Crystals that contain bismuth, with calculated volume per atom and density of states near the Fermi level

Calculated data: volume per atom and density of states near the Fermi level of 8 crystals that contain bismuth. Method: PBE+D3(BJ). Program: VASP.

\begin{tabular}{lrrr}
\hline
crystal & structure & volume per atom (Å³) & DOS within 0.2 eV of the Fermi level (states/eV per atom) \\
\hline
BiP & zinc blende & 33.166 & 0.44 \\
Bi2Te & P4/nmm & 29.934 & 0.60 \\
Tl2BiSb & P4/mmm & 29.539 & 0.46 \\
NbBiTe4 & P-6m2 & 28.056 & 0.87 \\
In2BiF & P4/nmm & 25.485 & 0.27 \\
GeBiSbSe4 & R3m & 24.218 & 0.39 \\
TaBiSe2S2 & P3m1 & 22.359 & 0.71 \\
NbBiC2 & P3m1 & 17.105 & 0.43 \\
\hline
\end{tabular}

The density of states near the Fermi level does not follow the volume per atom in any clear way in these data. The density of states near the Fermi level of NbBiTe4 is 0.87 states/eV per atom, the highest here. The density of states near the Fermi level of In2BiF is 0.27 states/eV per atom, the lowest here.